# Crystals of four elements: band gaps

The table lists the band gaps of 11 crystals of four elements, as calculated with G0W0@PBEsol in VASP. The calculations were performed on structures previously relaxed at the PBE level. Mean atomic masses are obtained from the formulas alone and were not calculated.

| crystal | mean atomic mass (u) | band gap (eV) |
|---|---|---|
| Mg2ZrGeO6 (R3) | 30.85 | 5.78 |
| Li2TiWO6 (R3) | 34.16 | 4.62 |
| LaYGa2O6 (P4/mmm) | 46.33 | 4.37 |
| K2NbSbO6 (Fm-3m) | 38.89 | 3.57 |
| GaIn2BiO6 (R3) | 60.43 | 2.52 |
| ScGaCu2O4 (P-3m1) | 38.22 | 1.95 |
| Al3Ga3As4P2 (P-4m2) | 54.31 | 1.81 |
| NaLiSeS (P3m1) | 35.24 | 1.71 |
| ZnCdTeSe (P3m1) | 96.09 | 1.25 |
| AlIn2As2P (Cm) | 72.91 | 0.99 |
| AlGa2In3N6 (P31m) | 49.58 | 0.96 |

The largest band gap in the table is found for Mg2ZrGeO6 (5.78 eV), the smallest for AlGa2In3N6 (0.96 eV). Where the band gap is larger, the mean atomic mass is, as a rule, lower.

This tendency is not followed by LaYGa2O6 and NaLiSeS. Although LaYGa2O6 has the larger band gap (4.37 eV against 1.71 eV), its mean atomic mass is higher (46.33 u against 35.24 u). A mean band gap of 3.80 eV is found for the 6 crystals that contain oxygen, compared with 1.34 eV for the remainder.